Listed here are 15 crystals that contain nickel together with their formation energy, maximum zone-centre phonon frequency without LO shift, bulk modulus and Young's modulus, which were computed with SevenNet-l3i5 using SevenNet. Some of the crystals considered here exist only on paper, and calculations of this kind cannot tell whether all of them can be made.

| crystal | structure | formation energy (eV/atom) | max. phonon at Γ, no LO shift (cm⁻¹) | bulk modulus (GPa) | Young's modulus (GPa) |
|---|---|---|---|---|---|
| NiPd2Si6 | Immm | −0.2865 | 336.2 | 140 | 36.71 |
| MnNiBi2 | P-3m1 | 0.0725 | 152.2 | 76 | 73.12 |
| CoNi2WSi8 | P2/m | −0.3331 | 401.4 | 144 | 78.51 |
| NdNi3C | Pm-3m | −0.0933 | 453.5 | 135 | 80.83 |
| Ni4Si3Ge | R3 | −0.3684 | 353.8 | 163 | 82.84 |
| TiCoNiSi6 | Imm2 | −0.3802 | 448.0 | 136 | 122.26 |
| SrZrNi4P4 | C2/m | −0.8382 | 412.1 | 127 | 127.62 |
| MnAl4NiRh2 | Cmmm | −0.7933 | 373.6 | 156 | 139.48 |
| Co2NiSn | P4/mmm | −0.0197 | 247.1 | 161 | 161.85 |
| Fe2NiRu | P2/m | 0.0663 | 277.0 | 242 | 171.13 |
| FeCoNiPd | P2/m | 0.0437 | 295.6 | 194 | 177.73 |
| Fe3Ni8Au | Pmmm | −0.0286 | 276.0 | 191 | 179.23 |
| Ti7NiSi8 | Pm | −0.7036 | 446.4 | 154 | 182.21 |
| Ni3Si | Cu3Au type | −0.4545 | 307.3 | 209 | 210.87 |
| CoNiB2 | Pmn2_1 | −0.3343 | 687.2 | 291 | 235.92 |

The bulk modulus and the Young's modulus tend to rise together: where the bulk modulus is higher, the Young's modulus is mostly higher too. CoNi2WSi8 and SrZrNi4P4 go against this: CoNi2WSi8 has the higher bulk modulus of the two (144 GPa against 127 GPa), yet its Young's modulus is lower (78.51 GPa against 127.62 GPa). The bulk modulus ranges from 76 GPa for MnNiBi2 up to 291 GPa for CoNiB2. A mean bulk modulus of 209 GPa is found for the 3 crystals that contain iron, against 158 GPa for all other entries.